The following table contains the calculated formation energy and lattice parameter a for 7 crystals with the half-Heusler structure. All values were obtained with optB88-vdW in SIESTA 5.4.2.

```
crystal,formation energy (eV/atom),a (Å)
NaSrSb,-0.9080,7.60
ScRhSe,-1.0732,6.13
LuHgSn,-0.3098,6.85
NaSrAs,-1.0086,7.18
NaSrP,-0.9597,7.02
ScRhTe,-1.0444,6.35
ScRhS,-1.1984,5.95
```

The lattice parameter a tended to be larger where the formation energy was higher, with some exceptions. An exception was LuHgSn, whose formation energy of -0.3098 eV/atom exceeded the -1.0086 eV/atom of NaSrAs, while its lattice parameter a of 6.85 Å was smaller than the 7.18 Å of NaSrAs.